Calculations with LDA+U, performed in VASP 6.6.1, yield the maximum atomic spin moment, volume per atom and band gap of the 11 crystals of two elements listed below.

| crystal | structure | max. spin moment of an atom (μB) | volume per atom (Å³) | band gap (eV) |
|---|---|---|---|---|
| GdIn3 | Cu3Au type | 6.93 | 23.32 | 0.00 |
| GdBi | rock salt | 6.91 | 30.50 | 0.00 |
| GdSb | rock salt | 6.90 | 28.75 | 0.00 |
| GdAs | rock salt | 6.89 | 24.00 | 0.00 |
| GdP | rock salt | 6.89 | 22.30 | 0.00 |
| Gd2O3 | P-3m1 | 6.86 | 13.62 | 3.75 |
| MnF2 | rutile | 4.68 | 12.50 | 2.11 |
| MnO | R-3m | 4.52 | 10.41 | 1.88 |
| VCl2 | CdI2 type | 2.70 | 20.68 | 2.50 |
| MoO2 | P4_2/mnm | 1.99 | 11.36 | 0.00 |
| NiO | R-3m | 1.61 | 8.30 | 2.79 |

The volume per atom and the maximum atomic spin moment tend to rise together across the table. The tendency does not hold for GdSb and GdIn3. With a volume per atom of 28.75 Å³, GdSb exceeds GdIn3 (23.32 Å³), but the maximum atomic spin moment of GdSb, 6.90 μB, is smaller than that of GdIn3, 6.93 μB. The maximum atomic spin moment ranges from 1.61 μB for NiO to 6.93 μB for GdIn3. Averaged over the 6 crystals that contain gadolinium, the maximum atomic spin moment is 6.90 μB, compared with 3.10 μB for the others.